## Effective electron mass and mean nearest-neighbour distance for a set of crystals that contain zirconium

This table collects effective electron mass and mean nearest-neighbour distance for 15 crystals that contain zirconium, each calculated with AM05 in SIESTA.

| crystal | structure | electron mass (mₑ) | mean nearest-neighbour distance (Å) |
|---|---|---|---|
| ZrSiGe2O8 | P3m1 | 0.478 | 1.7085 |
| ZrHfSiGeO8 | I-4 | 1.422 | 1.7985 |
| ZrHfSiGeO8 | Pmmm | 0.311 | 1.9308 |
| Mg2ZrGeO6 | R3 | 0.701 | 1.9682 |
| ZrHfO4 | P-4m2 | 0.809 | 2.0679 |
| ZrCdO3 | R3c | 0.413 | 2.0924 |
| KLaZrTiO6 | I-4 | 1.418 | 2.1006 |
| BaSrZrTiO6 | Pm | 0.583 | 2.1511 |
| KCaZrNbO6 | F-43m | 0.464 | 2.1637 |
| ZrHfO4 | R-3m | 0.828 | 2.1837 |
| KLaZr2O6 | I-42m | 2.721 | 2.1953 |
| BaSrZr2O6 | Amm2 | 0.527 | 2.2105 |
| Ba2ZrSnO6 | P4/mmm | 0.383 | 2.2566 |
| Sr2ZrSnS2O4 | I4/m | 0.356 | 2.3288 |
| MgZrS3 | Cm | 0.566 | 2.4827 |

The mean nearest-neighbour distance and the effective electron mass of these crystals vary independently, as far as the table shows. The largest effective electron mass in the table belongs to KLaZr2O6, at 2.721 mₑ, and the smallest to ZrHfSiGeO8 (Pmmm), at 0.311 mₑ. The mean effective electron mass is 1.534 mₑ among the 3 crystals that contain potassium and 0.615 mₑ among the others. ZrCdO3 and KLaZrTiO6 have nearly the same mean nearest-neighbour distance, 2.0924 Å and 2.1006 Å, but clearly different effective electron masses, 0.413 mₑ and 1.418 mₑ.